Maximum atomic spin moments of crystals that contain manganese

The values below are calculated with r2SCAN in VASP and cover the maximum atomic spin moments of 11 crystals that contain manganese. We use crystal structures that were previously relaxed with PBEsol. Only the mean atomic mass derives from the formula itself, not from the calculations.

<table>
<tr><th>crystal</th><th>structure</th><th>mean atomic mass (u)</th><th>max. spin moment of an atom (μB)</th></tr>
<tr><td>SrCaMn2O6</td><td>P4/mmm</td><td>33.36</td><td>2.704</td></tr>
<tr><td>SrMnCO2</td><td>Pmmm</td><td>37.31</td><td>2.593</td></tr>
<tr><td>MnFeB</td><td>P4/mbm</td><td>40.53</td><td>2.219</td></tr>
<tr><td>MnCoP</td><td>Pnma</td><td>48.28</td><td>3.083</td></tr>
<tr><td>Zr4MnAl7</td><td>Amm2</td><td>50.73</td><td>3.345</td></tr>
<tr><td>MnNi</td><td>Amm2</td><td>56.82</td><td>3.245</td></tr>
<tr><td>Mn3Ga</td><td>Cmcm</td><td>58.63</td><td>3.007</td></tr>
<tr><td>MnFe7Ni5Ir</td><td>P4mm</td><td>66.54</td><td>3.013</td></tr>
<tr><td>MnFe2Pd</td><td>P3m1</td><td>68.26</td><td>3.374</td></tr>
<tr><td>MnPd2</td><td>Pnma</td><td>89.26</td><td>4.105</td></tr>
<tr><td>Mn2GaPt</td><td>Pmmm</td><td>93.67</td><td>3.677</td></tr>
</table>

Crystals with a higher mean atomic mass tend to have a larger maximum atomic spin moment as well, although the trend is not strict. MnFe7Ni5Ir departs from this trend: its mean atomic mass is higher than that of Zr4MnAl7 (66.54 u against 50.73 u), yet its maximum atomic spin moment is smaller (3.013 μB against 3.345 μB).